**Calculated basal-plane phonon-limited resistivity at 300 K and c-axis Drude plasma energy of crystals of two elements**

We calculated the basal-plane phonon-limited resistivity at 300 K and c-axis Drude plasma energy of 15 crystals of two elements with r2SCAN in the unnamed code and list the results below. The mean atomic mass is independent of the calculations, being determined by the formula.

```
crystal	structure	basal-plane phonon-limited resistivity at 300 K (μΩ cm)	mean atomic mass (u)	c-axis Drude plasma energy (eV)
Pt4Mo	I4/m	27.43	175.25	4.05
Pt3Ru	P4/mmm	9.62	171.58	5.99
PtRh	P4/mmm	7.50	149.00	9.32
WMo2	P4/mmm	6.36	125.25	7.61
PtRu5	P-6m2	9.51	116.74	5.88
Ta3C2	R-3m	18.86	113.37	6.55
Ru3Mo	P-6m2	16.21	99.79	6.49
Zr3Mo2	R-3m	68.06	93.11	4.61
W2P3	P-6m2	27.09	92.12	1.64
NiSb	NiAs type	7.74	90.23	6.09
Ag2O	CdI2 type	36.88	77.25	4.64
OsB2	P6_3/mmc	71.53	70.62	4.83
Al2Cu	P-3m1	4.10	39.17	6.01
VSi2	I4/mmm	10.50	35.70	4.41
AlB2	P6/mmm	4.22	16.20	10.51
```

The c-axis Drude plasma energy broadly decreases as the basal-plane phonon-limited resistivity at 300 K increases across the table. The trend does not hold for Ta3C2 relative to PtRu5. The basal-plane phonon-limited resistivity at 300 K is higher for Ta3C2 (18.86 μΩ cm) than for PtRu5 (9.51 μΩ cm), while the c-axis Drude plasma energy is higher for Ta3C2 (6.55 eV) than for PtRu5 (5.88 eV). At the top of the basal-plane phonon-limited resistivity at 300 K scale stands OsB2 with 71.53 μΩ cm, at the bottom Al2Cu with 4.10 μΩ cm.